### Data set of formation energy, volume per atom and net spin moment per atom for crystals of three elements

The table below contains 11 crystals of three elements. For each of them it gives the formation energy, volume per atom and net spin moment per atom, which were calculated with PBE+U using VASP 6.6.1.

\begin{tabular}{lrrrr}
\hline
crystal & structure & formation energy (eV/atom) & volume per atom (Å³) & net moment per atom (μB) \\
\hline
CrReO4 & C2/m & -2.14 & 10.75 & 0.470 \\
Mn5CuO8 & I-4m2 & -1.86 & 11.45 & 1.429 \\
LiV2F7 & C2/c & -3.22 & 12.10 & 0.400 \\
CoIr2O6 & C2/c & -1.03 & 13.64 & 0.333 \\
CoPd2F6 & P4\_2/mnm & -1.72 & 13.71 & 0.111 \\
Nb2VO7 & Cm & -2.86 & 13.87 & 0.100 \\
CoHgF4 & Pbcn & -1.96 & 14.23 & 0.000 \\
Rb2CoF5 & C2/m & -2.70 & 17.32 & 0.000 \\
K14Mn2O9 & P-3 & -1.40 & 21.42 & 0.400 \\
Gd2ZnSb2 & Ibam & -0.70 & 27.27 & 0.000 \\
CaGd2Se4 & Pnma & -2.17 & 27.95 & 0.000 \\
\hline
\end{tabular}

- Gd2ZnSb2 has the highest formation energy in this set, -0.70 eV/atom, while LiV2F7 has the lowest, -3.22 eV/atom.
- There is no clear connection between the volume per atom and the formation energy among these crystals.
- For the 4 crystals in the table that contain fluorine, the formation energy averages -2.40 eV/atom, while the remaining crystals average -1.74 eV/atom.